Computed values for crystals of space group Pccn: band gaps

The table lists the band gaps of 6 crystals of space group Pccn, calculated with HSE06@PBE in GPAW. These calculations use structures that had already been relaxed with PBEsol. Of the listed quantities, the mean atomic mass is the one that does not depend on the calculations, since the formula determines it.

| crystal | mean atomic mass (u) | band gap (eV) |
|---|---|---|
| GeO2 | 34.88 | 5.2 |
| SiO2 | 20.03 | 7.5 |
| CO2 | 14.67 | 8.2 |
| Bi2O3 | 93.19 | 3.3 |
| Sb2O3 | 58.30 | 2.8 |
| SnO2 | 50.24 | 2.2 |

Crystals with a higher mean atomic mass tend to have a smaller band gap, though not without exception. The trend does not hold for Bi2O3 and SnO2. Although Bi2O3 has the higher mean atomic mass, 93.19 u compared with 50.24 u, its band gap of 3.3 eV is larger than that of SnO2, 2.2 eV.